The table lists the calculated density, mean nearest-neighbour distance and formation energy of 9 crystals that contain germanium, obtained with PET-OMat-S in UPET.

| crystal | density (g/cm³) | mean nearest-neighbour distance (Å) | formation energy (eV/atom) |
|---|---|---|---|
| Pd3W3SiGe2 (P-6) | 12.67 | 2.490 | 0.0238 |
| Mn3Co3Ge2 (Amm2) | 8.42 | 2.518 | -0.0798 |
| ZrHfSiGe (Pmm2) | 8.27 | 2.732 | -0.5247 |
| MnNiGe (P6_3/mmc) | 8.21 | 2.442 | -0.2435 |
| CeCu2Ge2 (I4/mmm) | 7.78 | 2.599 | -0.5042 |
| YNiGe3 (Cmmm) | 6.66 | 2.479 | -0.5848 |
| GeSnTe2 (P4/mmm) | 6.17 | 3.107 | -0.1604 |
| Si3Ge7 (R3m) | 4.33 | 2.433 | 0.0160 |
| Li2GePbS4 (C2/m) | 4.20 | 2.490 | -0.6450 |

Of all entries, GeSnTe2 has the largest mean nearest-neighbour distance and Si3Ge7 the smallest mean nearest-neighbour distance, with 3.107 Å and 2.433 Å. For these crystals, density and mean nearest-neighbour distance are not clearly related.

These calculations do not show whether all of these crystals can be made, and some exist only on paper.